# Computed density of states near the Fermi level, density, formation energy and volume per atom for crystals that contain tin

The values below are calculated with LDA in VASP and cover the density of states near the Fermi level, density, formation energy and volume per atom of 10 crystals that contain tin.

\begin{tabular}{lrrrrr}
\hline
crystal & structure & DOS within 0.2 eV of the Fermi level (states/eV per atom) & density (g/cm³) & formation energy (eV/atom) & volume per atom (Å³) \\
\hline
Ba2Sn2Te3Se3 & Cm & 0.181 & 5.7 & -0.80 & 32.8 \\
ZnSnO2 & P-4m2 & 0.044 & 6.3 & -1.37 & 14.3 \\
CdCuSn2O4 & Pm & 0.144 & 6.1 & -1.19 & 16.2 \\
Ni3Sn2Sb2 & Cm & 0.401 & 9.0 & -0.27 & 17.4 \\
CdSnTeSe & Pmm2 & 0.144 & 6.8 & -0.32 & 26.8 \\
Ce3Sn & Cu3Au type & 3.282 & 9.0 & -0.35 & 24.8 \\
ReSnSe2S2 & P-6m2 & 0.578 & 7.1 & -0.15 & 20.4 \\
Ni2AuSn & Heusler & 0.496 & 13.0 & -0.17 & 13.9 \\
Cd3Sn2TeSe4 & I4mm & 0.152 & 7.0 & -0.40 & 24.3 \\
VSnPbC & P3m1 & 0.865 & 8.2 & 0.83 & 19.8 \\
\hline
\end{tabular}

The density of states near the Fermi level mostly increases along with the formation energy: a higher formation energy usually comes with a higher density of states near the Fermi level. The tendency does not hold for Ni2AuSn and Ce3Sn. With a formation energy of -0.17 eV/atom, Ni2AuSn exceeds Ce3Sn (-0.35 eV/atom) in this respect, but its density of states near the Fermi level of 0.496 states/eV per atom is lower than that of Ce3Sn, which is 3.282 states/eV per atom. CdSnTeSe and Ba2Sn2Te3Se3 form a further counterexample. Although CdSnTeSe has the higher formation energy (-0.32 eV/atom versus -0.80 eV/atom), it has a lower density of states near the Fermi level, with 0.144 states/eV per atom against 0.181 states/eV per atom for Ba2Sn2Te3Se3. Of all crystals listed, Ce3Sn shows the highest density of states near the Fermi level, at 3.282 states/eV per atom, while ZnSnO2 shows the lowest, at 0.044 states/eV per atom.

The results do not reveal which of these crystals can be produced. Several of them remain purely theoretical.